None of the numbers below were measured. The change in volume per atom and distance to the site's neighbours of these 9 point defects in crystals that contain aluminium were calculated with MACE-MPA-0 in MACE 0.3.16.

| crystal | crystal structure | defect | change in volume (%) | mean distance to neighbours (Å) |
|---|---|---|---|---|
| Al2PN | P3m1 | 5.56% Cd | 0.74 | 2.190 |
| SrAl2GaSi | P-3m1 | Sn-doped, cell of 40 atoms | 0.89 | 2.755 |
| GaAl3N4 | P-43m | O-doped, cell of 32 atoms | 1.09 | 2.018 |
| AlGa2N3 | Immm | Zr-doped, cell of 30 atoms | 3.14 | 2.196 |
| Al5Ga3N8 | P3m1 | 12.5% C | 1.99 | 1.968 |
| InAlN2 | P3m1 | 25% C | 4.20 | 2.031 |
| Al3CuAs2Se2 | P-4m2 | S-doped, cell of 32 atoms | -1.15 | 2.469 |
| Al2CoRu | R-3m | 25% Sn | 6.72 | 2.639 |
| Sc2AlN3 | P2/m | Hf-doped, cell of 24 atoms | -0.23 | 2.179 |

No crystal in the table exceeds the change in volume per atom of Al2CoRu with 25% Sn, at 6.72 %, and none falls below that of S-doped Al3CuAs2Se2, at -1.15 %. Whatever the change in volume per atom, the distance to the site's neighbours seems to go its own way in this table.